# Fermi velocity and density of states near the Fermi level in crystals that contain zirconium

Calculations with PBE, performed in FLEUR MaX-R8.1, provide the Fermi velocity and density of states near the Fermi level of 11 crystals that contain zirconium, which are shown in the table. The atomic positions and cell shapes were optimized in advance with another method, PBEsol. While the other quantities were calculated, the mean atomic mass is obtained simply from the formula.

| crystal | mean Fermi velocity (×10⁵ m/s) | DOS within 0.2 eV of the Fermi level (states/eV per atom) | mean atomic mass (u) |
|---|---|---|---|
| Zr3Ag (Cu3Au type) | 2.857 | 1.302 | 95.39 |
| ZrTiSi2 (P2/m) | 4.127 | 0.491 | 48.82 |
| ZrGe (NiAs type) | 4.486 | 0.352 | 81.93 |
| ZrNb3 (P2/m) | 3.520 | 1.518 | 92.49 |
| ZrCd3 (Cu3Au type) | 3.978 | 0.789 | 107.11 |
| ZrNb (P2_1/m) | 3.186 | 1.450 | 92.06 |
| ZrHfN2 (R3m) | 6.309 | 0.337 | 74.43 |
| ZrHf3 (Pmm2) | 3.312 | 0.816 | 156.67 |
| ZrCrN2 (P4/mmm) | 5.862 | 0.347 | 42.81 |
| ZrAg (Cmcm) | 3.229 | 0.947 | 99.55 |
| ZrHfCN (R3m) | 8.559 | 0.240 | 73.93 |

- Among the crystals in the table, ZrHfCN has the highest Fermi velocity, at 8.559 ×10⁵ m/s, and Zr3Ag the lowest, at 2.857 ×10⁵ m/s.
- As a rule, though not without exceptions, the crystals whose density of states near the Fermi level is higher are those whose Fermi velocity is lower.
- Not every pair follows this rule. With 1.518 states/eV per atom against 1.302 states/eV per atom, ZrNb3 has a higher density of states near the Fermi level than Zr3Ag, but its Fermi velocity is higher: 3.520 ×10⁵ m/s compared with 2.857 ×10⁵ m/s.